Effective hole mass and band gap of crystals that contain gallium

For 6 crystals that contain gallium we compute the effective hole mass and band gap with PBE+D3, using Quantum ESPRESSO 7.5, and collect the results in the table below. We take the crystal structures from relaxations carried out beforehand with PBEsol. We derive the mean atomic mass from the formula alone, not from the calculations.

| crystal | structure | hole mass (mₑ) | mean atomic mass (u) | band gap (eV) |
|---|---|---|---|---|
| Al2GaIn2N5 | R3m | 0.4 | 42 | 0.76 |
| Ga2HgS4 | Ama2 | 0.4 | 67 | 0.70 |
| GaN | wurtzite | 0.4 | 42 | 1.96 |
| GaAlP2 | R3m | 0.3 | 40 | 1.59 |
| AlGaAsP | Pmm2 | 0.2 | 51 | 1.25 |
| Ga2AsP | P-4m2 | 0.2 | 61 | 1.11 |

GaN shows the largest band gap in the table (1.96 eV), while Ga2HgS4 shows the smallest (0.70 eV). As a rule, though not without exception, the crystals with the higher mean atomic mass show the smaller band gap. One exception concerns AlGaAsP and Al2GaIn2N5: AlGaAsP has the higher mean atomic mass, 51 u compared with 42 u, but its band gap, 1.25 eV, is larger than the 0.76 eV of Al2GaIn2N5.

Measured band gaps usually exceed those that PBE+D3 gives.